# Calculated defect formation energy and density of states near the Fermi level of lithium interstitials

Listed below are 11 lithium interstitials with their defect formation energy and density of states near the Fermi level. The values were calculated in VASP at the PBEsol level.

```
crystal	crystal structure	defect	defect formation energy (eV)	DOS within 0.4 eV of the Fermi level (states/eV per atom)
VO2	P4_2/mnm	Li interstitial, cell of 25 atoms	-1.612	0.5
Li	bcc	Li interstitial, cell of 55 atoms	0.577	0.5
TaMo2Si2C5	P3m1	Li interstitial, cell of 41 atoms	-0.051	0.5
Ba2CuHgO4	P4/mmm	Li interstitial, cell of 33 atoms	-0.282	0.2
LiAl	Fd-3m	Li interstitial, cell of 33 atoms	1.989	0.2
Li4RhH4	I4/m	Li interstitial, cell of 37 atoms	1.458	0.1
Al6PN5	P3m1	Li interstitial, cell of 37 atoms	1.274	0.1
Sn	diamond	Li interstitial, cell of 33 atoms	-0.337	0.1
YAs	rock salt	Li interstitial, cell of 33 atoms	0.360	0.1
Al2Ga2PN3	P3m1	Li interstitial, cell of 33 atoms	1.415	0.1
MgSnN2	P-6m2	Li interstitial, cell of 33 atoms	-0.242	0.0
```

The calculated defect formation energy was highest for the Li interstitial in LiAl (1.989 eV) and lowest for the Li interstitial in VO2 (−1.612 eV). Sorting the crystals by density of states near the Fermi level did not bring the defect formation energies into any clear order. The 3 crystals that contain aluminium had a mean defect formation energy of 1.559 eV, the others one of −0.016 eV.

The defects carried no charge. Their energies referred to exchange of atoms with the pure elements.